We ran r2SCAN in VASP 6.6.1 on 8 films that contain oxygen. What came out is the band gap, mean nearest-neighbour distance and surface energy you see in the table.

```
crystal         crystal structure    film  band gap (eV)  mean nearest-neighbour distance (Å)  surface energy (J/m²)
HfTiO4(100)                 I-4m2   5.8 Å           2.98                                 1.89                   0.98
TaFeO4(001)                P2_1/c   7.6 Å           0.71                                 1.92                   1.42
BaSrO2(11-20)               P-6m2   5.5 Å           1.22                                 2.41                   0.95
NaCO2(001)                 P2_1/c  15.6 Å           0.00                                 1.52                   1.90
Sr2TiSnO6(100)               I4/m  11.2 Å           3.16                                 2.05                   1.27
HfO2(100)                    C2/m   6.3 Å           3.67                                 1.96                   1.88
SiO2(100)                P4_12_12   5.0 Å           6.63                                 1.62                   0.82
HfSnO4(100)                  Cmmm  13.5 Å           2.00                                 2.02                   1.18
```

Compare the surface energy with the mean nearest-neighbour distance. There's no clear pattern in this table. Which crystal has the largest mean nearest-neighbour distance? That's BaSrO2(11-20), at 2.41 Å. The smallest belongs to NaCO2(001), at 1.52 Å. Compare NaCO2(001) and HfO2(100). The surface energy is almost the same, 1.90 J/m² and 1.88 J/m². The mean nearest-neighbour distance isn't: 1.52 Å against 1.96 Å.